I used CP2K with LDA to calculate the volume per atom and density for 10 crystals that contain germanium. The table gives the values I obtained.

```
crystal     structure  volume per atom (Å³)  density (g/cm³)
Cd2GeSnAs4      I-42m                  25.8              5.8
Ge4Te2SeS        C2/m                  22.5              6.1
Si3Ge5           Amm2                  22.1              4.2
Ge5Sn2C           R3m                  21.4              5.9
Mg4SiGe          R-3m                  21.0              2.6
SiGe5            P2_1                  19.4              5.6
GeO2               C2                  18.6              3.1
GeSiC2          P-6m2                  14.4              3.6
Co3NiSi3Ge         Pm                  11.5              7.1
CaGeO3            R-3                  11.3              4.7
```

Of all the crystals in the table, Co3NiSi3Ge has the highest density (7.1 g/cm³) and Mg4SiGe the lowest (2.6 g/cm³). Comparing the volume per atom with the density, I did not see a consistent pattern in these crystals. The density follows from the mean atomic mass and the volume per atom: mass in u divided by volume in Å³, times 1.6605, gives the density in g/cm³. A similar volume per atom does not mean a similar density here. Ge5Sn2C and Mg4SiGe have volumes per atom of 21.4 Å³ and 21.0 Å³, but densities of 5.9 g/cm³ and 2.6 g/cm³.

I should mention that volumes from LDA are usually slightly smaller than measured, which makes the densities slightly too high.